I have now computed band gap and effective electron mass for 6 crystals that contain silver with PBE, running GPAW 26.7.0, and the results are collected in the following table. Unlike the other columns, the mean atomic mass needs no calculation beyond the formula.

| crystal | structure | mean atomic mass (u) | band gap (eV) | electron mass (mₑ) |
|---|---|---|---|---|
| CsAgF2 | R-3m | 69.7 | 1.959 | 0.5 |
| Ag2PbO2 | C2/c | 91.0 | 1.325 | 0.6 |
| TaAg3Te2S2 | Cmm2 | 103.0 | 1.363 | 1.0 |
| K4AgAuBi2 | C2/m | 109.9 | 0.840 | 0.2 |
| AgTe | Pnma | 117.7 | 0.340 | 0.2 |
| Cs4LiAgBi2 | Amm2 | 133.1 | 0.622 | 0.2 |

I see a general tendency for a larger band gap to go with a lower mean atomic mass. The trend fails for TaAg3Te2S2 and Ag2PbO2. TaAg3Te2S2 leads in band gap, 1.363 eV to 1.325 eV, and yet its mean atomic mass of 103.0 u is higher than the 91.0 u of Ag2PbO2. The band gap ranges from 0.340 eV for AgTe to 1.959 eV for CsAgF2.